Elemental crystals, with density, Poisson's ratio, elastic constant C44 and elastic constant C12

Calculated density, Poisson's ratio, elastic constant C44 and elastic constant C12 are tabulated for 8 elemental crystals. Calculations were done with revPBE in SIESTA. revPBE usually gives volumes slightly larger than measured, and so densities slightly too low.

| crystal | structure | density (g/cm³) | Poisson's ratio | C44 (GPa) | C12 (GPa) |
|---|---|---|---|---|---|
| V | bcc | 6.1 | 0.398 | 28.77 | 135.94 |
| Pt | fcc | 20.5 | 0.403 | 67.32 | 216.57 |
| Sr | bcc | 2.7 | 0.235 | 18.39 | 14.31 |
| Ni | fcc | 8.7 | 0.302 | 116.59 | 142.53 |
| Au | fcc | 17.6 | 0.418 | 36.59 | 119.64 |
| Al | hcp | 2.7 | 0.359 | 13.76 | 62.28 |
| Mg | hcp | 1.7 | 0.265 | 21.22 | 24.07 |
| Ba | bcc | 3.9 | 0.191 | 17.74 | 11.41 |

The density ranges from 1.7 g/cm³ for Mg to 20.5 g/cm³ for Pt. A tendency is seen: as the density rises, the elastic constant C12 mostly rises with it. The trend is not followed by Ba and Mg. The density of Ba is higher (3.9 g/cm³, against 1.7 g/cm³ for Mg), while the elastic constant C12 of Ba, at 11.41 GPa, is lower than the 24.07 GPa of Mg. The mean density is 15.6 g/cm³ for the 3 crystals that have the fcc structure and 3.4 g/cm³ for all others.